This table gathers calculated values of formation energy and density of states near the Fermi level for 7 crystals of three elements. The calculations used PBE+D3(BJ) and were run in VASP.

```
crystal    structure  formation energy (eV/atom)  DOS within 0.2 eV of the Fermi level (states/eV per atom)
NbSeO         P6_3mc                      -1.473                                                       1.23
Sc2As2Te3       R-3m                      -0.108                                                       1.06
Sb4As3I3        C2/m                       0.020                                                       0.44
AlPd5I2       I4/mmm                      -0.502                                                       0.41
HfTiTe4        P-3m1                      -0.749                                                       0.39
InHgO2          P4mm                      -0.556                                                       0.35
Sc3SbTe6         R3m                      -0.912                                                       0.10
```

The density of states near the Fermi level is highest for NbSeO (1.23 states/eV per atom) and lowest for Sc3SbTe6 (0.10 states/eV per atom). No clear trend links the density of states near the Fermi level to the formation energy within this table.